## Maximum zone-centre phonon frequency without LO shift, minimum optical phonon frequency, elastic constant C13 and mean nearest-neighbour distance: crystals that contain zinc

Here are 12 crystals that contain zinc. The maximum zone-centre phonon frequency without LO shift, minimum optical phonon frequency, elastic constant C13 and mean nearest-neighbour distance in each row come from MACE-MPA-0 calculations run in MACE.

```
crystal       structure  max. phonon at Γ, no LO shift (cm⁻¹)  min. optical phonon at Γ (cm⁻¹)  C13 (GPa)  mean nearest-neighbour distance (Å)
TiZnCo6C2        P4/mmm                                   663                           103.07     121.77                                2.018
CaZnO2              R3m                                   481                            91.41      58.51                                2.065
Zn3GeO4          P4/mmm                                   451                          -219.70     116.92                                2.130
KZn4SbO3          P-6m2                                   539                            39.00      23.57                                2.152
HfZn5Ni          P4/mmm                                   239                            77.39      86.32                                2.569
CaZn5CdFe5         P3m1                                   283                            36.01      49.07                                2.569
ZnInNiBi           P3m1                                   186                            89.05      37.90                                2.593
Li4ZnRh2Pb          R3m                                   386                            57.07      35.51                                2.598
Zn3Cd2Te3Se2        R3m                                   210                            24.01      25.55                                2.625
Zn4Bi2S          P4/mmm                                   188                          -135.99      20.24                                2.779
ZnPb6Se7           R-3m                                   175                           -45.08      37.99                                3.030
ZnIn5               R32                                   110                            14.97      31.31                                3.263
```

The elastic constant C13 ranges from 20.24 GPa for Zn4Bi2S up to 121.77 GPa for TiZnCo6C2. Crystals with a higher elastic constant C13 mostly have a smaller mean nearest-neighbour distance. ZnPb6Se7 and KZn4SbO3 go against this. ZnPb6Se7 has the higher elastic constant C13, 37.99 GPa to 23.57 GPa, while its mean nearest-neighbour distance of 3.030 Å is larger than the 2.152 Å of KZn4SbO3.

A word on the phonon table. Negative values mark imaginary frequencies, and a structure with an imaginary frequency is not stable in this form.